The table lists the lattice parameter c and mean nearest-neighbour distance of 7 crystals of space group P-42_1m that contain oxygen, calculated with r2SCAN in GPAW.

```
crystal      c (Å)  mean nearest-neighbour distance (Å)
HfNbO4      6.3098                               2.0376
HfWO4       5.9424                               1.9777
TiTaO4      6.1399                               1.9717
HfSiO4      5.9811                               1.8363
Sr2CdSi2O7  5.2066                               1.8272
Sr2MgSi2O7  5.1798                               1.8112
SiGeO4      5.5634                               1.7928
```

The lattice parameter c and the mean nearest-neighbour distance mostly rise together across the table. TiTaO4 runs against this: its lattice parameter c is larger than that of HfWO4 (6.1399 Å against 5.9424 Å), yet its mean nearest-neighbour distance is smaller (1.9717 Å against 1.9777 Å).

Crystals that contain silicon, 4 in number, average 5.4827 Å in lattice parameter c. The remaining ones average 6.1307 Å. At 6.3098 Å, the lattice parameter c of HfNbO4 is the largest in the table. That of Sr2MgSi2O7, at 5.1798 Å, is the smallest.